## Films with (111) faces that contain platinum, calculated net spin moment per atom and work function

We ran r2SCAN calculations in the unnamed plane-wave code for 7 films with (111) faces that contain platinum. The table shows the resulting net spin moment per atom and work function. All calculations start from structures relaxed with PBEsol.

```
crystal         crystal structure                    film  net moment per atom (μB)  work function (eV)
MnPt3(111)             Cu3Au type                  15.6 Å                       1.2                5.18
Fe2Ni3Pt3(111)                  –  8 Å, Pt at the surface                       1.2                5.28
Ti2Co3Pt3(111)                  –  8 Å, Pt at the surface                       0.4                5.29
Fe3Pt(111)             Cu3Au type                   8.5 Å                       2.3                5.01
Fe6PdPt(111)                    –  8 Å, Pd at the surface                       2.3                4.89
Fe6AuPt(111)                    –  8 Å, Au at the surface                       2.2                5.05
Fe6NiPt(111)                    –  8 Å, Ni at the surface                       2.3                4.84
```

Where the work function is larger, the net spin moment per atom is usually smaller. The largest work function in the table belongs to Ti2Co3Pt3(111), at 5.29 eV. The smallest belongs to Fe6NiPt(111), at 4.84 eV.